**A comparison of formation energy, shear modulus, minimum optical phonon frequency and bulk modulus across crystals of two elements**

Using PBE in CP2K, I worked out the formation energy, shear modulus, minimum optical phonon frequency and bulk modulus for 6 crystals of two elements, and these calculated values make up the table below.

```
crystal	structure	formation energy (eV/atom)	shear modulus (GPa)	min. optical phonon at Γ (cm⁻¹)	bulk modulus (GPa)
NbIr3	Cu3Au type	-0.60	206.90	130.06	318.3
MoSi2	I4/mmm	-0.44	182.08	264.72	205.7
ReO3	ReO3 type	-1.73	132.67	358.53	244.8
SiGe	Pmma	0.02	56.37	100.10	74.2
Ga2Pt	antifluorite	-0.57	19.82	154.88	110.0
TaTe4	P4/mcc	-0.22	18.82	58.35	32.0
```

Of the crystals in the table, SiGe has the highest formation energy (0.02 eV/atom) and ReO3 has the lowest formation energy (−1.73 eV/atom). Crystals whose formation energy is higher mostly turn out to have a lower bulk modulus. One exception concerns NbIr3 and ReO3. The formation energy is higher for NbIr3 (−0.60 eV/atom) than for ReO3 (−1.73 eV/atom), while the bulk modulus of NbIr3, at 318.3 GPa, is higher than that of ReO3, at 244.8 GPa.